## Density of states near the Fermi level, outward shift of the neighbours and maximum shift of a host atom across point defects in crystals that contain oxygen

Here are density of states near the Fermi level, outward shift of the neighbours and maximum shift of a host atom for 9 point defects in crystals that contain oxygen. None of these are measured. They were calculated with r2SCAN in the unnamed plane-wave code.

```json
[
  {"crystal": "LiNiP2O7", "crystal structure": "C2", "defect": "O vacancy (site 4 of 4), cell of 32 atoms", "DOS within 0.4 eV of the Fermi level (states/eV per atom)": 0.110, "mean outward shift of neighbours (Å)": 0.9, "max. shift of a host atom (Å)": 0.92},
  {"crystal": "CoPdO2", "crystal structure": "R-3m", "defect": "Co vacancy, cell of 27 atoms", "DOS within 0.4 eV of the Fermi level (states/eV per atom)": 0.364, "mean outward shift of neighbours (Å)": 0.1, "max. shift of a host atom (Å)": 0.12},
  {"crystal": "NbO", "crystal structure": "Pm-3m", "defect": "Nb vacancy, cell of 23 atoms", "DOS within 0.4 eV of the Fermi level (states/eV per atom)": 0.336, "mean outward shift of neighbours (Å)": 0.0, "max. shift of a host atom (Å)": 0.07},
  {"crystal": "HfTi2WO8", "crystal structure": "Pmm2", "defect": "O vacancy (next to 1 Hf and 2 Ti), cell of 23 atoms", "DOS within 0.4 eV of the Fermi level (states/eV per atom)": 0.173, "mean outward shift of neighbours (Å)": 0.0, "max. shift of a host atom (Å)": 0.15},
  {"crystal": "Mg2BiO4", "crystal structure": "spinel", "defect": "Bi-on-Mg antisite, cell of 28 atoms", "DOS within 0.4 eV of the Fermi level (states/eV per atom)": 0.204, "mean outward shift of neighbours (Å)": 0.0, "max. shift of a host atom (Å)": 0.10},
  {"crystal": "NbVO4", "crystal structure": "I4_1md", "defect": "Nb-on-V antisite, cell of 36 atoms", "DOS within 0.4 eV of the Fermi level (states/eV per atom)": 0.255, "mean outward shift of neighbours (Å)": 0.0, "max. shift of a host atom (Å)": 0.17},
  {"crystal": "La3AlO", "crystal structure": "Pm-3m", "defect": "Al-on-La antisite, cell of 40 atoms", "DOS within 0.4 eV of the Fermi level (states/eV per atom)": 0.660, "mean outward shift of neighbours (Å)": 0.0, "max. shift of a host atom (Å)": 0.41},
  {"crystal": "TiIrO4", "crystal structure": "Cmmm", "defect": "O vacancy (next to 2 Ir and 1 Ti), cell of 23 atoms", "DOS within 0.4 eV of the Fermi level (states/eV per atom)": 0.410, "mean outward shift of neighbours (Å)": 0.0, "max. shift of a host atom (Å)": 0.10},
  {"crystal": "IrWO5", "crystal structure": "Amm2", "defect": "O vacancy (next to 2 Ir and 1 W), cell of 27 atoms", "DOS within 0.4 eV of the Fermi level (states/eV per atom)": 0.284, "mean outward shift of neighbours (Å)": -0.2, "max. shift of a host atom (Å)": 0.24}
]
```

In this table, maximum shift of a host atom and density of states near the Fermi level show no clear relation. The largest maximum shift of a host atom in the table belongs to the O vacancy in LiNiP2O7. The smallest belongs to the Nb vacancy in NbO.